# Maximum atomic spin moment and work function of films that contain ruthenium

For 6 films that contain ruthenium, we calculated the maximum atomic spin moment and work function with PBEsol in VASP 6.6.1, and the results are gathered in the table below. The crystal structures were not relaxed with the same method. That step had already been done with PBE.

```
crystal         crystal structure                     film  max. spin moment of an atom (μB)  work function (eV)
RuMo(110)               CsCl type                    6.6 Å                              0.23                 4.7
Fe3Ru2(110)                     –  10 Å, Ru at the surface                              2.45                 5.3
Zr2Ir3Ru3(111)                  –   9 Å, Ru at the surface                              0.00                 4.5
CoNiRu(11-20)                P3m1                    3.9 Å                              1.80                 4.5
TiRuO4(100)                  Cmmm                    6.5 Å                              1.21                 5.8
ZrCrRu2(110)               P4/mmm                    8.9 Å                              2.42                 4.3
```

For this set of crystals, the work function and the maximum atomic spin moment vary without any clear link between them. Among these crystals, TiRuO4(100) has the largest work function, at 5.8 eV, and ZrCrRu2(110) the smallest work function, at 4.3 eV.